**Crystals that contain nitrogen: calculated density and mean nearest-neighbour distance**

The table lists the density and mean nearest-neighbour distance of 14 crystals that contain nitrogen, calculated with PBEsol in VASP. The mean atomic mass is fixed by the formula of each crystal. These results do not establish that every crystal listed can be synthesised. Some of the crystals are known only from calculations.

```
crystal              density (g/cm³)  mean atomic mass (u)  mean nearest-neighbour distance (Å)
BeSiN2 (P3m1)                    3.2                    16                               1.7230
YSc4BN6 (P3m1)                   3.8                    30                               1.9792
Ti2CN (P-3m1)                    5.2                    30                               2.1109
Sc2GaN3 (C2/m)                   5.2                    34                               2.1726
AlGa7N8 (P-4m2)                  5.8                    39                               1.9370
ZrTiCN (P4/mmm)                  6.2                    41                               2.2027
Sr2TiN2Cl2 (I4/mmm)              4.3                    46                               2.3686
Zr2Hf2TiAlN6 (C2)                9.0                    58                               2.1316
HfIn2N3 (Immm)                   9.6                    75                               2.2689
Zr3HfAlInN2 (P3m1)               7.9                    78                               2.4345
In7As3P3N (Imm2)                 5.4                    81                               2.5049
Hf2NbN3 (Cmcm)                  12.3                    82                               2.2048
Zr3Hf3Al2N2 (Amm2)               8.9                    89                               2.3571
Hf3AlN2 (Immm)                  11.3                    98                               2.2346
```

The mean nearest-neighbour distance and the mean atomic mass tend to rise together across the table. The tendency does not hold for Sr2TiN2Cl2 and Hf2NbN3. Although Sr2TiN2Cl2 has a larger mean nearest-neighbour distance, 2.3686 Å against 2.2048 Å, its mean atomic mass of 46 u is lower than the 82 u of Hf2NbN3.